The table below gathers 11 crystals of space group C2/m that contain fluorine and gives their density, formation energy and mean nearest-neighbour distance, all calculated with SevenNet-l3i5 in SevenNet 0.13.0.

| crystal | density (g/cm³) | formation energy (eV/atom) | mean nearest-neighbour distance (Å) |
|---|---|---|---|
| CaCdF4 | 4.54 | -3.11 | 2.3800 |
| Mg3ZnF8 | 3.48 | -3.27 | 2.0164 |
| Li2Au3F6 | 7.60 | -1.42 | 2.0107 |
| Mg3CdF8 | 3.76 | -3.22 | 2.0325 |
| Cs4RbF5 | 4.27 | -2.68 | 2.9760 |
| Cs4KF5 | 4.10 | -2.68 | 2.9067 |
| Cs4AgF5 | 3.97 | -2.33 | 2.5981 |
| K2AuF4 | 4.49 | -1.99 | 2.3557 |
| K2AgF4 | 3.48 | -2.13 | 2.3382 |
| Na3HF2 | 2.29 | -1.88 | 2.3347 |
| K2CuF4 | 3.29 | -2.28 | 2.2015 |

In this set of crystals, the mean nearest-neighbour distance does not appear to depend in any clear way on the formation energy.